# Mean nearest-neighbour distance and band gap computed for crystals that contain selenium

For 10 crystals that contain selenium, mean nearest-neighbour distance and band gap were computed at the LDA level with GPAW 26.7.0, as listed below.

| crystal | structure | mean nearest-neighbour distance (Å) | band gap (eV) |
|---|---|---|---|
| CdSe2 | Pa-3 | 2.50 | 0.49 |
| ZnCdTeSe | P3m1 | 2.55 | 0.00 |
| ZnSe | rock salt | 2.60 | 0.00 |
| Mg2SeS | R-3m | 2.61 | 1.87 |
| HgPbSeS | P3m1 | 2.62 | 0.32 |
| ZrHfSe4 | P-3m1 | 2.64 | 0.00 |
| Mg6ZnCdSe8 | Cmmm | 2.68 | 0.18 |
| Cd3Te2Se | P3m1 | 2.68 | 0.19 |
| BiSeI | Pnma | 2.89 | 1.35 |
| PbSe | rock salt | 3.02 | 0.00 |

Knowing the band gap of an entry says little about its mean nearest-neighbour distance in this table.

Whether every crystal here can actually be made is not settled by these calculations, and some are known only on paper.